The table below lists the maximum gap near the Fermi level and outward shift of the neighbours of 10 calcium vacancies in crystals that contain oxygen, all calculated with PBEsol in the unnamed code.

```
crystal	crystal structure	defect	max. gap near the Fermi level (eV)	mean outward shift of neighbours (Å)
CaCO3	R-3c	Ca vacancy, cell of 39 atoms	5.1	0.153
CaCl2O4	–	Ca vacancy, sheet, cell of 27 atoms	2.7	0.436
Ca2VO3	C2/m	Ca vacancy, cell of 47 atoms	0.6	0.133
CaSO4	Cmcm	Ca vacancy, cell of 47 atoms	6.1	0.091
Ba2CaWO6	I4/m	Ca vacancy, cell of 39 atoms	3.1	0.045
Ca3SiO5	R3m	Ca vacancy (site 1 of 3), cell of 26 atoms	3.5	0.261
CaTiO3	cubic perovskite	Ca vacancy, cell of 39 atoms	2.1	0.121
SrCaTi2O6	I-42m	Ca vacancy, cell of 39 atoms	2.2	0.181
CaSeO4	I4_1/a	Ca vacancy, cell of 23 atoms	3.4	0.041
CaGa2O4	spinel	Ca vacancy, cell of 27 atoms	2.3	0.046
```

The largest outward shift of the neighbours in the table belongs to the Ca vacancy in CaCl2O4 (0.436 Å), and the smallest to the Ca vacancy in CaSeO4 (0.041 Å). Knowing the maximum gap near the Fermi level of a crystal here does not tell you much about its outward shift of the neighbours, since the two are not related in any obvious way.